Films that contain zinc: surface energy, electron affinity and band gap from calculation

VASP calculations at the PBE level supplied the surface energy, electron affinity and band gap of the 9 films that contain zinc collected here.

```
crystal              crystal structure   film  surface energy (J/m²)  electron affinity (eV)  band gap (eV)
Zn2Hg2TeSe2S(11-20)                R3m  8.6 Å                   0.07                    4.46           1.05
Zn2CdO3(100)                        C2  5.1 Å                   0.81                    4.39           1.02
Zn2CdSe3(010)                     Imm2  6.2 Å                   0.32                    4.06           1.69
MnZnSO(11-20)                     P3m1  7.3 Å                   0.33                    3.79           0.78
Zn5TeS4(100)                     I-4m2  7.9 Å                   0.32                    3.71           1.37
ZnBeO2(11-20)                     P3m1  8.9 Å                   0.44                    3.56           2.38
Zn5Se3S2(100)                    I-4m2  4.0 Å                   0.26                    3.38           2.45
Zn5TeSe2S2(11-20)                  R3m  4.0 Å                   0.18                    3.19           2.66
Ca2Zn2SeS3(11-20)                 P3m1  6.3 Å                   0.34                    2.81           2.40
```

The largest electron affinity in the table belongs to Zn2Hg2TeSe2S(11-20), at 4.46 eV, and the smallest electron affinity to Ca2Zn2SeS3(11-20), at 2.81 eV. As a rule, though not without exceptions, the electron affinity is smaller where the band gap is larger. One pair that goes against it is Zn2Hg2TeSe2S(11-20) and MnZnSO(11-20). Although Zn2Hg2TeSe2S(11-20) has the larger band gap, 1.05 eV compared with 0.78 eV, its electron affinity of 4.46 eV is larger than the 3.79 eV of MnZnSO(11-20). ZnBeO2(11-20) and Ca2Zn2SeS3(11-20) have nearly the same band gap, 2.38 eV and 2.40 eV, yet their electron affinities differ clearly: 3.56 eV against 2.81 eV.